**Crystals of three elements compared by maximum zone-centre phonon frequency without LO shift and volume per atom**

For 8 crystals of three elements, we calculated the maximum zone-centre phonon frequency without LO shift and volume per atom with SevenNet-0, using SevenNet 0.13.0, and collect the results here.

| crystal | structure | max. phonon at Γ, no LO shift (cm⁻¹) | volume per atom (Å³) |
|---|---|---|---|
| LuBiSb | C2 | 105.0 | 28.4 |
| CaHgAs | P6_3/mmc | 133.6 | 24.6 |
| LaMnAs | P4/nmm | 201.0 | 20.9 |
| NiPtGe3 | P3m1 | 177.8 | 16.4 |
| HfIrSi2 | Pmn2_1 | 327.7 | 15.5 |
| Hf3VO8 | Cmmm | 733.7 | 12.2 |
| MgSiN2 | R3m | 1069.3 | 11.1 |
| Ti3VO8 | C2/m | 735.0 | 10.6 |

Of all entries, LuBiSb has the largest volume per atom, at 28.4 Å³, and Ti3VO8 the smallest, at 10.6 Å³. Broadly, a larger volume per atom goes with a lower maximum zone-centre phonon frequency without LO shift in this set. Compare LaMnAs and NiPtGe3: LaMnAs has the larger volume per atom, 20.9 Å³ against 16.4 Å³, yet its maximum zone-centre phonon frequency without LO shift of 201.0 cm⁻¹ is higher than the 177.8 cm⁻¹ found for NiPtGe3.